# Summary of minimum direct gap and electron affinity for films that contain germanium

The following table contains calculated values of the minimum direct gap and electron affinity for 19 films that contain germanium. The calculations were performed in GPAW 26.7.0 with HSE06@PBE. The geometries were taken from an earlier relaxation with r2SCAN.

| crystal | crystal structure | film | minimum direct gap (eV) | electron affinity (eV) |
|---|---|---|---|---|
| Si3Ge2Sn(11-20) | P3m1 | 4.0 Å, H-capped | 2.721 | 2.7 |
| ZrGeO4(001) | I4_1/a | 7.9 Å | 5.935 | 3.0 |
| SiGeO4(001) | P-42_1m | 5.6 Å | 5.200 | 4.5 |
| Li2GeO3(100) | Cmc2_1 | 9.7 Å | 5.670 | 1.8 |
| SiGe3(11-20) | R3m | 9.9 Å, H-capped | 1.611 | 3.1 |
| Ge2SnN4(010) | P2_1/m | 6.4 Å | 1.690 | 5.1 |
| SiGe2(101) | I4_1/amd | 7.7 Å, H-capped | 2.022 | 3.0 |
| CdGeP2(110) | I-42d | 4.0 Å | 1.885 | 4.2 |
| Ge2SiN4(010) | P2_1/m | 6.0 Å | 2.671 | 4.3 |
| GeSnTe2(010) | Cm | 12.9 Å | 1.084 | 3.9 |
| SiGe(11-20) | wurtzite | 3.9 Å, H-capped | 4.083 | 2.2 |
| Al2Ga2GeO8(001) | C2/m | 22.9 Å | 3.377 | 4.7 |
| GeO2(0001) | P3_221 | 9.5 Å | 5.541 | 4.1 |
| Mg2Ge(111) | antifluorite | 7.3 Å | 1.320 | 2.4 |
| Al4GeO8(001) | C2/m | 15.2 Å | 3.944 | 3.9 |
| Ge2SnTe2Se(11-20) | P3m1 | 4.2 Å | 1.556 | 3.8 |
| GeSnO4(010) | Cmmm | 10.0 Å | 2.616 | 5.9 |
| GeSnN2(010) | Ima2 | 3.8 Å | 2.008 | 3.6 |
| MgGeN2(11-20) | R3m | 6.4 Å | 2.167 | 3.8 |

Of the crystals in the table, GeSnO4(010) has the largest electron affinity, at 5.9 eV, and Li2GeO3(100) has the smallest, at 1.8 eV. From these data, no systematic connection between electron affinity and minimum direct gap can be identified.